The table lists distance to the site's neighbours and maximum gap near the Fermi level for 8 oxygen-doped crystals, calculated with PBEsol in VASP 6.6.1.

```
crystal   crystal structure                                                                defect  mean distance to neighbours (Å)  max. gap near the Fermi level (eV)
YSc3AlN5                 Cm                                             O-doped, cell of 30 atoms                             2.30                                0.30
C                         –                                      O-doped, sheet, cell of 32 atoms                             1.48                                0.57
Ga3InN4                P3m1                                             O-doped, cell of 32 atoms                             2.10                                0.61
Al5InN6                P3m1                                             O-doped, cell of 48 atoms                             1.98                                0.97
YInN2                  R-3m                                             O-doped, cell of 28 atoms                             2.44                                1.58
Sr2IN                  R-3m                                             O-doped, cell of 28 atoms                             2.67                                1.74
Ga3AlN4                P3m1                                             O-doped, cell of 32 atoms                             2.01                                1.82
BN                   Cmc2_1  O-doped, +1.6% biaxial strain in the (11-20) plane, cell of 32 atoms                             1.72                                3.76
```

Within this set, distance to the site's neighbours does not follow maximum gap near the Fermi level in any clear way. The maximum gap near the Fermi level ranges from 0.30 eV for O-doped YSc3AlN5 to 3.76 eV for O-doped BN.